I ran r2SCAN calculations in the unnamed code on 9 crystals with the rutile structure that contain oxygen to get their lattice parameter c, maximum zone-centre phonon frequency without LO shift, band gap and elastic constant C44. The table gives the results.

| crystal | c (Å) | max. phonon at Γ, no LO shift (cm⁻¹) | band gap (eV) | C44 (GPa) |
|---|---|---|---|---|
| SiO2 | 2.669 | 957 | 6.51 | 257.00 |
| GeO2 | 2.870 | 855 | 2.51 | 158.33 |
| TiO2 | 2.954 | 812 | 2.22 | 128.02 |
| HfO2 | 3.220 | 801 | 4.53 | 109.39 |
| SnO2 | 3.201 | 763 | 1.77 | 99.51 |
| IrO2 | 3.162 | 754 | 0.00 | 116.47 |
| WO2 | 2.674 | 722 | 0.00 | 161.41 |
| RuO2 | 3.107 | 711 | 0.00 | 122.36 |
| VO2 | 2.831 | 645 | 0.00 | 131.10 |

SiO2 has the highest elastic constant C44 in the table, 257.00 GPa, and SnO2 the lowest, 99.51 GPa. On the whole, the lattice parameter c is smaller where the elastic constant C44 is higher. GeO2 does not fit this: its elastic constant C44 is higher than that of VO2 (158.33 GPa against 131.10 GPa), yet its lattice parameter c is larger (2.870 Å against 2.831 Å).